Calculated values, PET-MAD-S 1.6 in UPET: Poisson's ratio and bulk modulus for 9 crystals of space group P-4m2, one row per crystal. Mean atomic masses follow from the formulas alone.

```
crystal	mean atomic mass (u)	Poisson's ratio	bulk modulus (GPa)
Al2AsP	40.0	0.252	72.53
Co2NCl	41.8	0.375	117.61
Li2Zn2SbP	49.6	0.197	52.71
Ga2AsP	61.3	0.235	69.35
In2AsN	79.6	0.327	87.16
In2AsP	83.9	0.306	60.17
In2SbP	95.6	0.300	52.35
SiSn3	96.1	0.290	47.04
In4Sb3N	104.8	0.327	55.28
```

As a rough rule, a higher bulk modulus comes with a lower mean atomic mass in these crystals. I note In2AsN as an exception. Against Li2Zn2SbP, it has the higher bulk modulus (87.16 GPa against 52.71 GPa), while its mean atomic mass is higher (79.6 u against 49.6 u). Averaged over the 3 crystals that contain nitrogen, the bulk modulus is 86.68 GPa. For the rest it is 59.02 GPa.